Using UPET at the PET-OMat-S+D3(BJ) level, we obtained the density and formation energy of 6 crystals of space group R-3m that contain iodine, as listed below. The mean atomic mass is not a calculated quantity but follows directly from the chemical formula.

| crystal | density (g/cm³) | formation energy (eV/atom) | mean atomic mass (u) |
|---|---|---|---|
| CdI2 | 5.67 | −0.87 | 122.07 |
| Cs4ZrHfI12 | 4.92 | −1.58 | 129.12 |
| Ba2PI | 4.53 | −1.57 | 108.13 |
| Sr2PI | 4.13 | −1.59 | 83.28 |
| Mg2PI | 3.78 | −0.90 | 51.62 |
| Ca2PI | 3.47 | −1.58 | 59.51 |

Of all entries, CdI2 has the highest density (5.67 g/cm³) and Ca2PI the lowest (3.47 g/cm³). Across the table, mean atomic mass and density broadly rise together.

For Cs4ZrHfI12 and CdI2, the trend does not hold: the mean atomic mass is 129.12 u for Cs4ZrHfI12 and 122.07 u for CdI2, whereas the density is 4.92 g/cm³ and 5.67 g/cm³, respectively, so the density of Cs4ZrHfI12 is lower. A larger volume per atom (43.54 Å³ against 35.73 Å³) makes Cs4ZrHfI12 the less dense of the two, although its atoms are heavier than those of CdI2. This follows from density being the mean atomic mass over the volume per atom. Moving down the group in the series Mg2PI 3.78 g/cm³, Ca2PI 3.47 g/cm³, Sr2PI 4.13 g/cm³, Ba2PI 4.53 g/cm³, the density does not change monotonically.